For 16 crystals of three elements the calculated minimum direct gap, mean nearest-neighbour distance and density are given below. The calculations used PBE+U and were run in VASP. The mean atomic masses were worked out from the formulas alone.

| crystal | structure | minimum direct gap (eV) | mean nearest-neighbour distance (Å) | mean atomic mass (u) | density (g/cm³) |
|---|---|---|---|---|---|
| Si2GeO6 | C222 | 4.3 | 1.640 | 24.98 | 2.760 |
| TiGeO4 | F-43m | 4.0 | 1.782 | 30.75 | 2.113 |
| GeSnO4 | F-43m | 1.7 | 1.785 | 42.56 | 2.765 |
| Ti2GeO6 | C222 | 3.8 | 1.809 | 29.37 | 2.422 |
| Si3SnO8 | Cmmm | 3.1 | 1.820 | 27.58 | 5.028 |
| BeCdF4 | Cmmm | 4.0 | 1.829 | 32.90 | 4.679 |
| NiSbO3 | R3 | 1.9 | 2.052 | 45.69 | 6.343 |
| MnSnO3 | R-3 | 1.3 | 2.089 | 44.33 | 5.876 |
| Hf3SnO8 | Pm-3m | 0.5 | 2.204 | 65.18 | 9.825 |
| HfPbO3 | cubic perovskite | 2.5 | 2.248 | 86.74 | 10.063 |
| CaCdF4 | Cmmm | 4.5 | 2.266 | 38.08 | 3.884 |
| PbZrO3 | cubic perovskite | 2.4 | 2.267 | 69.28 | 7.838 |
| NaLuO2 | R-3m | 3.6 | 2.326 | 57.49 | 7.044 |
| MgGeP2 | I-42d | 1.5 | 2.410 | 39.72 | 2.910 |
| NaLaO2 | R-3m | 4.3 | 2.499 | 48.47 | 4.889 |
| CdPbS2 | P3m1 | 1.9 | 2.643 | 95.93 | 5.179 |

The density is highest for HfPbO3, with 10.063 g/cm³, and lowest for TiGeO4, with 2.113 g/cm³. On the whole, the density rises with the mean atomic mass: where the mean atomic mass is higher, the density is mostly higher too. GeSnO4 and Si3SnO8 go against this tendency. GeSnO4 has the higher mean atomic mass (42.56 u against 27.58 u), yet its density is lower (2.765 g/cm³ against 5.028 g/cm³). Although GeSnO4 has heavier atoms than Si3SnO8, its density is lower. This comes entirely from the volume per atom, which is 25.554 Å³ for GeSnO4 and 9.108 Å³ for Si3SnO8. Density is mean atomic mass divided by that volume, so the extra room more than offsets the extra mass. Taking the 5 crystals that contain germanium separately, their mean density comes to 2.594 g/cm³, while the others average 6.423 g/cm³.